Computed electron affinity, surface energy and band gap for a set of films with (11-20) faces that contain carbon

Calculations with PBEsol in VASP give the electron affinity, surface energy and band gap of the 11 films with (11-20) faces that contain carbon listed below.

| crystal | crystal structure | film | electron affinity (eV) | surface energy (J/m²) | band gap (eV) |
|---|---|---|---|---|---|
| TiSi3C4(11-20) | P3m1 | 6.3 Å | 4.039 | 2.44 | 1.0 |
| TaSi2C3(11-20) | P3m1 | 6.3 Å | 4.201 | 2.25 | 0.2 |
| ZrSiC2(11-20) | P6_3mc | 8.2 Å | 2.813 | 1.21 | 0.9 |
| Si6SnC(11-20) | R3m | 3.7 Å | 4.553 | 0.92 | 0.2 |
| BaMgC2O6(11-20) | R-3m | 5.0 Å | 2.462 | 0.79 | 4.1 |
| ScAlTeC(11-20) | R3m | 11.4 Å | 3.847 | 0.66 | 0.5 |
| Ge7C(11-20) | P3m1 | 7.6 Å | 4.401 | 0.59 | 0.2 |
| SiGe5C2(11-20) | P3m1 | 3.6 Å | 4.245 | 0.55 | 0.4 |
| CdSiTeC(11-20) | R3m | 7.8 Å | 4.358 | 0.49 | 0.7 |
| KCaCO3F(11-20) | P-6m2 | 10.2 Å | 1.652 | 0.45 | 4.1 |
| Rb4PdPtC4(11-20) | P-3m1 | 8.0 Å | 1.822 | 0.37 | 0.8 |

There is a tendency for the electron affinity to be smaller in crystals whose band gap is larger. Compare TiSi3C4(11-20) with Rb4PdPtC4(11-20): a larger band gap for TiSi3C4(11-20) (1.0 eV against 0.8 eV) comes with a larger electron affinity (4.039 eV against 1.822 eV). Among the 6 crystals that contain silicon, the mean band gap is 0.6 eV. The other crystals give a mean of 1.9 eV.